Below are calculated volume per atom, lattice parameter c and density for 7 crystals of space group P6_3/mcm that contain gallium. The values come from r2SCAN calculations run in VASP 6.6.1.

| crystal | volume per atom (Å³) | c (Å) | density (g/cm³) |
|---|---|---|---|
| Sc5Ga3 | 21.06 | 5.95 | 4.277 |
| Y5Ga3 | 26.39 | 6.58 | 5.141 |
| La5Ga3 | 31.28 | 7.22 | 5.997 |
| Ti5Ga4 | 15.91 | 5.40 | 6.010 |
| Zr5GaSn3 | 21.45 | 5.90 | 7.587 |
| Hf3Ti2Ga3 | 18.02 | 5.44 | 9.678 |
| Hf5Ga3 | 19.38 | 5.67 | 11.801 |

Where the volume per atom is larger, the lattice parameter c is usually larger too. Compare Zr5GaSn3 and Sc5Ga3: volume per atom 21.45 Å³ and 21.06 Å³, lattice parameter c 5.90 Å and 5.95 Å. Despite the larger volume per atom, Zr5GaSn3 has the smaller lattice parameter c. Within one group, the lattice parameter c rises with each heavier member of the series Sc5Ga3 5.95 Å, Y5Ga3 6.58 Å, La5Ga3 7.22 Å.